**The maximum zone-centre phonon frequency without LO shift, mean nearest-neighbour distance and formation energy of crystals of space group R3m**

I ran optB88-vdW calculations in CP2K 2026.2 for 7 crystals of space group R3m, and the table gives the maximum zone-centre phonon frequency without LO shift, mean nearest-neighbour distance and formation energy that came out of them.

| crystal | max. phonon at Γ, no LO shift (cm⁻¹) | mean nearest-neighbour distance (Å) | formation energy (eV/atom) |
|---|---|---|---|
| SnBiSbTe4 | 151.0 | 3.15 | -0.23 |
| GeBiSbTe4 | 168.1 | 3.05 | -0.16 |
| InSe | 215.2 | 2.70 | -0.53 |
| GaInSe2 | 256.0 | 2.61 | -0.53 |
| ZnTlAsSe | 210.0 | 2.56 | -0.20 |
| TaS2 | 398.1 | 2.48 | -1.31 |
| InBSb2 | 487.0 | 2.47 | 0.44 |

As a tendency, the mean nearest-neighbour distance falls as the maximum zone-centre phonon frequency without LO shift rises in this table. Compare InSe with ZnTlAsSe. Although InSe has the higher maximum zone-centre phonon frequency without LO shift, 215.2 cm⁻¹ against 210.0 cm⁻¹, its mean nearest-neighbour distance of 2.70 Å is larger than that of ZnTlAsSe, 2.56 Å. I find the highest maximum zone-centre phonon frequency without LO shift for InBSb2, 487.0 cm⁻¹, and the lowest for SnBiSbTe4, 151.0 cm⁻¹.